## Crystals of space group P-1: calculated density, lattice parameter c, minimum direct gap and formation energy

Listed below are 6 crystals of space group P-1 with their density, lattice parameter c, minimum direct gap and formation energy, all calculated with r2SCAN+D4 in the unnamed plane-wave code.

```
crystal     density (g/cm³)    c (Å)  minimum direct gap (eV)  formation energy (eV/atom)
HgH4C3NF2               4.5   8.5377                      2.8                     -0.5177
HgH4C3NCl2              3.5  10.0092                      3.1                     -0.3136
HgH4C3Br2N              4.1  10.3807                      3.0                     -0.2797
H3Se2C4NO               2.7  10.6172                      0.9                     -0.0976
H3C4S2NO                1.8  10.6361                      1.4                     -0.2011
HgH4C3I2N               4.3  10.9684                      2.6                     -0.2292
```

Among all entries, HgH4C3NCl2 shows the largest minimum direct gap (3.1 eV) and H3Se2C4NO the smallest (0.9 eV). Crystals with a larger minimum direct gap mostly have a lower formation energy, though there are exceptions. Consider HgH4C3NCl2 and HgH4C3NF2. Although the minimum direct gap of HgH4C3NCl2 is larger (3.1 eV against 2.8 eV), its formation energy is higher: -0.3136 eV/atom against -0.5177 eV/atom.